Listed here are 10 crystals that contain hydrogen with their Debye temperature and Young's modulus, each obtained from a PET-OMAD-S calculation in UPET.

```
crystal             elastic Debye temperature (K)  Young's modulus (GPa)
LiH (rock salt)                            1096.3                  84.45
K4HI3 (Pm-3m)                               151.2                  17.33
K2HCl (P4/mmm)                              263.4                  24.80
Li4HI3 (Pm-3m)                              231.3                  36.19
Na4H3F (Pm-3m)                              507.4                  56.12
Ba3Al3Si2GeH3 (R3)                          353.3                  87.50
Na4HI3 (Pm-3m)                              185.4                  24.90
K6ZnCdH10 (I-42m)                           295.4                  29.14
BaSr2Al3Si3H3 (R3)                          407.7                  92.02
BaH2 (Pnma)                                 236.4                  38.50
```

Where the Young's modulus is higher, the Debye temperature is usually higher too. Against this trend, Li4HI3 has a higher Young's modulus than K2HCl (36.19 GPa and 24.80 GPa), but its Debye temperature of 231.3 K is lower than the 263.4 K of K2HCl. In the comparison of Ba3Al3Si2GeH3 with Na4H3F, we found a further exception. Here Ba3Al3Si2GeH3 has the higher Young's modulus (87.50 GPa versus 56.12 GPa for Na4H3F), and still its Debye temperature is lower (353.3 K versus 507.4 K). Along Li4HI3 231.3 K, Na4HI3 185.4 K, K4HI3 151.2 K, one element is replaced by the next one down its group, and the Debye temperature goes down at each step. Taking the 3 crystals that contain iodine separately, their mean Debye temperature is 189.3 K, and that of the others 451.4 K. At 1096.3 K, the Debye temperature of LiH is the highest in the set, while K4HI3 comes lowest with 151.2 K.